For 7 crystals of four elements, the minimum direct gaps were calculated with optB88-vdW using SIESTA, and the results are collected in the table. Structural relaxation had been carried out earlier with HSE06+D3, and the relaxed structures were used as given. The mean atomic mass in the table was not a result of the calculations but followed from the formula of each crystal. The results did not tell us which of these crystals can actually be made, and some of them have so far existed only on paper.

```
crystal,mean atomic mass (u),minimum direct gap (eV)
SiH9C3Cl (P2_1/m),7.8,5.9
H4CSN2 (P2_1/c),9.5,4.4
Y2Bi2Te3S3 (Pm),107.5,0.8
TeH4CN2 (P2_1/c),21.5,3.3
Bi2Sb2Te3S3 (Pm),114.0,0.3
In2Bi2Te3S3 (Pm),112.7,0.6
Al2Bi2Te3S3 (Pm),95.1,0.7
```

The minimum direct gap ranged from 0.3 eV for Bi2Sb2Te3S3 to 5.9 eV for SiH9C3Cl, so these two crystals had the smallest and the largest minimum direct gap in the set. On the whole, the mean atomic mass was lower where the minimum direct gap was larger, although the tendency was not strict. Against this tendency, Y2Bi2Te3S3 had a larger minimum direct gap than Al2Bi2Te3S3 (0.8 eV against 0.7 eV) but a mean atomic mass that was higher (107.5 u against 95.1 u). Among the crystals in the table, 3 contain carbon. Their mean minimum direct gap came to 4.5 eV, while the remaining crystals averaged 0.6 eV.